## Transverse speed of sound, Young's modulus and mean nearest-neighbour distance for crystals that contain magnesium

The table lists transverse speed of sound, Young's modulus and mean nearest-neighbour distance for 10 crystals that contain magnesium, calculated with PBE in VASP.

| crystal | structure | transverse speed of sound (km/s) | Young's modulus (GPa) | mean nearest-neighbour distance (Å) |
|---|---|---|---|---|
| MgZnSiO4 | Imma | 4.580 | 235.17 | 1.7999 |
| MgZn3O4 | Pm-3m | 3.558 | 193.37 | 2.1591 |
| MgGa2P2 | P6_3/mmc | 3.323 | 104.49 | 2.4919 |
| Mg2Ge | antifluorite | 3.749 | 100.21 | 2.7773 |
| MgSc3Ag4 | Im-3m | 2.140 | 75.00 | 2.9607 |
| CaMgSi | half-Heusler | 3.845 | 72.46 | 2.9204 |
| MgCdS2 | R3m | 2.328 | 49.65 | 2.4978 |
| MgCd3SeS3 | P3m1 | 1.985 | 45.25 | 2.5462 |
| MgCdSe2 | R3m | 1.895 | 41.72 | 2.6249 |
| MgCd | WC type | 1.689 | 39.30 | 3.0464 |

As mean nearest-neighbour distance rises, Young's modulus mostly falls. Compare Mg2Ge with MgCdS2. With 2.7773 Å, Mg2Ge has the larger mean nearest-neighbour distance (against 2.4978 Å), yet its Young's modulus of 100.21 GPa is higher than the 49.65 GPa of MgCdS2. The largest mean nearest-neighbour distance belongs to MgCd (3.0464 Å), the smallest to MgZnSiO4 (1.7999 Å).